## Table of electron mean free path at 300 K, basal-plane product of resistivity and mean free path, volume per atom and basal-plane phonon-limited resistivity at 300 K for crystals of space group I4/mmm

Listed below are 14 crystals of space group I4/mmm with their electron mean free path at 300 K, basal-plane product of resistivity and mean free path, volume per atom and basal-plane phonon-limited resistivity at 300 K. These are calculated values, obtained with r2SCAN in the unnamed plane-wave code.

| crystal | electron mean free path at 300 K (nm) | basal-plane product of resistivity and mean free path (×10⁻¹⁶ Ω m²) | volume per atom (Å³) | basal-plane phonon-limited resistivity at 300 K (μΩ cm) |
|---|---|---|---|---|
| Zr3In | 3.66 | 11.03 | 22.536 | 33.12 |
| Pt2Sn | 22.04 | 10.99 | 19.275 | 5.44 |
| Pt2Ge | 23.73 | 16.73 | 16.605 | 6.98 |
| TiTaAl2 | 7.93 | 10.96 | 16.209 | 15.95 |
| AuPd3 | 11.93 | 7.87 | 15.546 | 10.83 |
| HfRu2Si2 | 6.70 | 16.44 | 15.329 | 26.54 |
| PdPt3 | 4.76 | 4.52 | 15.158 | 12.99 |
| PdPt2 | 5.58 | 4.31 | 15.134 | 10.96 |
| Pd3Pt | 5.46 | 4.55 | 14.975 | 12.67 |
| Pt2Rh | 3.79 | 3.43 | 14.771 | 11.24 |
| HfCu2Si2 | 13.03 | 23.25 | 14.020 | 24.12 |
| Cu2Pd | 50.52 | 10.77 | 12.633 | 2.25 |
| InNi3 | 11.25 | 11.68 | 12.598 | 11.83 |
| NiCu3 | 36.67 | 8.66 | 11.127 | 2.51 |

The basal-plane phonon-limited resistivity at 300 K ranges from 2.25 μΩ cm for Cu2Pd to 33.12 μΩ cm for Zr3In. There is a general tendency for the basal-plane phonon-limited resistivity at 300 K to be lower where the electron mean free path at 300 K is longer. For HfCu2Si2 and PdPt2 the tendency is reversed. The electron mean free path at 300 K is 13.03 nm for HfCu2Si2 and 5.58 nm for PdPt2, while the basal-plane phonon-limited resistivity at 300 K is 24.12 μΩ cm and 10.96 μΩ cm, so that the basal-plane phonon-limited resistivity at 300 K of HfCu2Si2 is higher despite its longer electron mean free path at 300 K. Comparing TiTaAl2 with Pt2Rh gives a further counterexample: the electron mean free path at 300 K is 7.93 nm for TiTaAl2 and 3.79 nm for Pt2Rh, whereas the basal-plane phonon-limited resistivity at 300 K is 15.95 μΩ cm for TiTaAl2 and 11.24 μΩ cm for Pt2Rh, so the basal-plane phonon-limited resistivity at 300 K of TiTaAl2 is higher despite its longer electron mean free path at 300 K.